# Nitrogen-doped crystals: calculated change in volume per atom, maximum gap near the Fermi level and substitution energy

Below, 18 nitrogen-doped crystals are listed together with their change in volume per atom, maximum gap near the Fermi level and substitution energy, which were obtained from PBEsol calculations in the unnamed code.

| crystal | crystal structure | defect | change in volume (%) | max. gap near the Fermi level (eV) | substitution energy (eV) |
|---|---|---|---|---|---|
| SiC | P6_3mc | N-doped, cell of 32 atoms | −0.53 | 1.370 | −0.3 |
| Si3SnC4 | P3m1 | N-doped, −1.5% biaxial strain in the (0001) plane, cell of 32 atoms | −0.33 | 0.312 | −0.2 |
| MgCr2O4 | I4_1/amd | N-doped, cell of 28 atoms | −0.16 | 0.877 | 3.4 |
| K2PtC2 | P-3m1 | N-doped, cell of 30 atoms | 0.21 | 0.677 | −1.0 |
| HfTiO4 | P2_1/m | N-doped, cell of 48 atoms | 0.27 | 1.604 | 5.1 |
| ZrHf2TiO8 | C222 | N-doped, cell of 48 atoms | 0.30 | 1.669 | 5.3 |
| In2O3 | Ia-3 | N-doped, cell of 40 atoms | 0.36 | 0.407 | 4.9 |
| LiNbO3 | R-3 | N-doped, cell of 40 atoms | 0.36 | 2.677 | 5.4 |
| ThO2 | fluorite | N-doped, cell of 24 atoms | 0.39 | 3.791 | 5.8 |
| KNaTa2O6 | P4/mmm | N-doped, cell of 40 atoms | 0.42 | 1.224 | 5.2 |
| InGaZnO4 | R3m | N-doped, cell of 28 atoms | 0.48 | 1.011 | 5.0 |
| SrTiO3 | I4/mcm | N-doped, cell of 40 atoms | 0.56 | 1.514 | 5.3 |
| SiGeO4 | P2_1 | N-doped, cell of 24 atoms | 0.61 | 2.634 | 5.0 |
| YPO4 | I4_1/amd | N-doped, cell of 36 atoms | 0.63 | 4.625 | 5.3 |
| ZrO2 | Pca2_1 | N-doped, cell of 24 atoms | 0.68 | 2.548 | 5.3 |
| CaSeO4 | I4_1/a | N-doped, cell of 24 atoms | 0.88 | 2.006 | 4.7 |
| Li3AsO4 | Pmn2_1 | N-doped, cell of 32 atoms | 0.88 | 2.792 | 5.3 |
| MgO | rock salt | N-doped, cell of 32 atoms | 0.97 | 3.899 | 6.1 |

The maximum gap near the Fermi level ranges from 0.312 eV for N-doped Si3SnC4 to 4.625 eV for N-doped YPO4. Where the substitution energy is higher, the maximum gap near the Fermi level is mostly larger too. One exception is given by N-doped KNaTa2O6, whose substitution energy (5.2 eV) is higher than that of N-doped CaSeO4 (4.7 eV) while its maximum gap near the Fermi level (1.224 eV) is smaller than that of N-doped CaSeO4 (2.006 eV). N-doped SrTiO3 and N-doped SiGeO4 also depart from the tendency. Although a higher substitution energy is obtained for N-doped SrTiO3 (5.3 eV, compared with 5.0 eV for N-doped SiGeO4), its maximum gap near the Fermi level of 1.514 eV is smaller than the 2.634 eV found for N-doped SiGeO4. For N-doped KNaTa2O6 and N-doped YPO4, the substitution energies of 5.2 eV and 5.3 eV are close, whereas the maximum gaps near the Fermi level, 1.224 eV and 4.625 eV, are not. All defects are neutral. Their energies are given for atoms exchanged with the pure elements.